Calculated maximum atomic spin moment and gap between filled and empty levels of point defects in crystals that contain indium

Here we give the maximum atomic spin moment and gap between filled and empty levels of 7 point defects in crystals that contain indium. The values come from PBE0 calculations in the unnamed code. The crystal structures were relaxed beforehand with PBE.

```
crystal,crystal structure,defect,max. spin moment of an atom (μB),gap between filled and empty levels (eV)
Sc3InN4,Pmm2,"Mn-doped, +2% biaxial strain in the (001) plane, cell of 32 atoms",3.5,2.32
AlGaIn2N4,P3m1,"In vacancy (site 1 of 2), cell of 31 atoms",0.7,1.77
Al3InO6,R3,"In vacancy, cell of 39 atoms",0.6,1.61
YSc2In2N5,Immm,4% Si,0.3,1.50
Al2Ga3In3N8,Cm,"Hg-doped, cell of 32 atoms",0.2,0.00
ScInN2,P4/mmm,"Sc vacancy, cell of 31 atoms",0.2,0.00
ScGaIn2O6,R3,"Pb-doped, cell of 40 atoms",0.1,1.22
```

The table shows a trend. When the maximum atomic spin moment is larger, the gap between filled and empty levels is mostly larger too. Pb-doped ScGaIn2O6 and Hg-doped Al2Ga3In3N8 are a counterexample. With 0.2 μB against 0.1 μB, Hg-doped Al2Ga3In3N8 has the larger maximum atomic spin moment. But its gap between filled and empty levels is smaller: 0.00 eV, against 1.22 eV for Pb-doped ScGaIn2O6.